For 11 bismuth-doped crystals, the change in volume per atom and maximum gap near the Fermi level below were calculated with rev-vdW-DF2 in VASP.

```
crystal     crystal structure                      defect  change in volume (%)  max. gap near the Fermi level (eV)
Mg3H4O5                 P-3m1  Bi-doped, cell of 48 atoms                  8.23                                1.94
GeSiC2                  P-6m2  Bi-doped, cell of 36 atoms                  6.43                                0.80
ZnPS3                    C2/m  Bi-doped, cell of 30 atoms                  3.54                                0.52
W4SeS7                   P3m1  Bi-doped, cell of 36 atoms                  2.36                                0.67
CdPbSeS                  P3m1  Bi-doped, cell of 36 atoms                  1.46                                0.77
Sn4Se5S3                   Cm  Bi-doped, cell of 24 atoms                  0.86                                0.30
W2Te3Se                  P3m1  Bi-doped, cell of 24 atoms                  0.11                                0.49
WMo3Te5Se3               P3m1  Bi-doped, cell of 36 atoms                  0.01                                0.34
WMoTe3Se                P-3m1  Bi-doped, cell of 36 atoms                 -0.02                                0.38
WMo3Te4Se4               P3m1  Bi-doped, cell of 48 atoms                 -0.18                                0.33
GeSb2Te3Se                R3m  Bi-doped, cell of 28 atoms                 -0.55                                0.24
```

The change in volume per atom tends to be larger where the maximum gap near the Fermi level is larger. One exception: Bi-doped WMoTe3Se has a larger maximum gap near the Fermi level than Bi-doped Sn4Se5S3 (0.38 eV against 0.30 eV), while its change in volume per atom is smaller (-0.02 % against 0.86 %). The 8 crystals that contain selenium have a mean maximum gap near the Fermi level of 0.44 eV, the others one of 1.09 eV. Bi-doped Mg3H4O5 has the largest maximum gap near the Fermi level in the table (1.94 eV), and Bi-doped GeSb2Te3Se has the smallest (0.24 eV).